## Films with (11-20) faces: surface energy and mean nearest-neighbour distance

Below are the surface energy and mean nearest-neighbour distance of 6 films with (11-20) faces. We calculated them with MACE-MPA-0, using MACE 0.3.16.

\begin{tabular}{lrrrr}
\hline
crystal & crystal structure & film & surface energy (J/m²) & mean nearest-neighbour distance (Å) \\
\hline
CuSn(11-20) & NiAs type & 8.2 Å & 0.684 & 2.621 \\
MoSi3C4(11-20) & P3m1 & 7.8 Å & 2.377 & 1.866 \\
AlGaO3(11-20) & R-3 & 7.4 Å & 1.516 & 1.853 \\
ZrHfSe4(11-20) & R-3m & 7.5 Å & 0.381 & 2.646 \\
MgZnO2(11-20) & P3m1 & 4.9 Å & 1.171 & 1.932 \\
MoN(11-20) & P6\_3/mmc & 5.7 Å & 1.875 & 2.032 \\
\hline
\end{tabular}

- Compare the mean nearest-neighbour distance with the surface energy. In most cases the crystal whose mean nearest-neighbour distance is larger has the lower surface energy.
- Compare MoSi3C4(11-20) and AlGaO3(11-20). MoSi3C4(11-20) has the larger mean nearest-neighbour distance, 1.866 Å against 1.853 Å. But its surface energy, 2.377 J/m², is higher than the 1.516 J/m² of AlGaO3(11-20).
- MoSi3C4(11-20) has a mean nearest-neighbour distance of 1.866 Å, and AlGaO3(11-20) one of 1.853 Å. That is nearly the same. Yet the surface energy is 2.377 J/m² for MoSi3C4(11-20) and 1.516 J/m² for AlGaO3(11-20).
- The largest mean nearest-neighbour distance belongs to ZrHfSe4(11-20), with 2.646 Å. The smallest mean nearest-neighbour distance belongs to AlGaO3(11-20), with 1.853 Å.